# Crystals of space group R-3m that contain nitrogen compared by band gaps

For 6 crystals of space group R-3m that contain nitrogen, the band gaps were calculated with PBE+D3(BJ), using SIESTA. The results are collected in the table that follows. Relaxation of the crystal structures preceded these calculations and was carried out with PBE. Mean atomic masses follow from the chemical formulas and are therefore not computed quantities.

| crystal | mean atomic mass (u) | band gap (eV) |
|---|---|---|
| GaInN2 | 53 | 0.345 |
| Ge3Sn3N8 | 49 | 0.640 |
| Si2Ge3SnN8 | 36 | 1.185 |
| Si3Ge3N8 | 30 | 1.537 |
| SiGe5N8 | 36 | 2.069 |
| Si5GeN8 | 23 | 2.320 |

The spread in band gap is bounded by GaInN2, at 0.345 eV, and Si5GeN8, at 2.320 eV. A higher mean atomic mass usually goes along with a smaller band gap, although the pattern is not strict. One departure from the rule concerns SiGe5N8 and Si3Ge3N8. Although SiGe5N8 has the higher mean atomic mass (36 u, compared with 30 u), its band gap of 2.069 eV is larger than the 1.537 eV of Si3Ge3N8.